## Band gaps of crystals that contain oxygen

This table covers 10 crystals that contain oxygen. Listed are band gaps, calculated at the LDA level with SIESTA. The calculations used structures previously relaxed with r2SCAN. The mean atomic mass needs no calculation. It is fixed by the formula.

| crystal | structure | band gap (eV) | mean atomic mass (u) |
|---|---|---|---|
| ScAlO3 | P6_3/mmc | 3.9 | 24.0 |
| Ba2ZrHfO6 | Fm-3m | 3.2 | 64.0 |
| Mg3ZnO4 | Pm-3m | 2.4 | 25.3 |
| Sr2TiO4 | I4/mmm | 1.9 | 41.0 |
| In2O3 | Ia-3 | 1.0 | 55.5 |
| CaVO3 | Pnma | 0.0 | 27.8 |
| ZnCuO2 | I4_1/amd | 0.0 | 40.2 |
| LiTi3O4 | Cmmm | 0.0 | 26.8 |
| NiCuO2 | I4_122 | 0.0 | 38.6 |
| HfWO4 | P4/nmm | 0.0 | 71.1 |

The data show no consistent pattern between band gap and mean atomic mass.